The table lists the shear modulus and density of 13 crystals of space group I-42m. We calculate all values with PBEsol in GPAW.

```json
[
  {"crystal": "Mg2ScCuS4", "shear modulus (GPa)": 16.0, "density (g/cm³)": 2.8},
  {"crystal": "Li2CdSiS4", "shear modulus (GPa)": 18.3, "density (g/cm³)": 2.9},
  {"crystal": "MgAl2Se4", "shear modulus (GPa)": 17.9, "density (g/cm³)": 3.8},
  {"crystal": "NaAlCd2Te4", "shear modulus (GPa)": 9.8, "density (g/cm³)": 4.8},
  {"crystal": "InCd2CuS4", "shear modulus (GPa)": 21.5, "density (g/cm³)": 4.9},
  {"crystal": "SiGe2C5", "shear modulus (GPa)": 193.6, "density (g/cm³)": 4.9},
  {"crystal": "Ga2CdSiAs4", "shear modulus (GPa)": 37.2, "density (g/cm³)": 5.1},
  {"crystal": "Ga2CdGeAs4", "shear modulus (GPa)": 34.7, "density (g/cm³)": 5.4},
  {"crystal": "Ga2CdSnAs4", "shear modulus (GPa)": 31.1, "density (g/cm³)": 5.5},
  {"crystal": "Na2CdSnTe4", "shear modulus (GPa)": 6.6, "density (g/cm³)": 5.5},
  {"crystal": "AlCd2AgTe4", "shear modulus (GPa)": 15.9, "density (g/cm³)": 5.7},
  {"crystal": "Ga2CdPbAs4", "shear modulus (GPa)": 27.9, "density (g/cm³)": 6.1},
  {"crystal": "AlGaTl2Se4", "shear modulus (GPa)": 16.9, "density (g/cm³)": 6.8}
]
```

The density and the shear modulus show no clear relation in this table.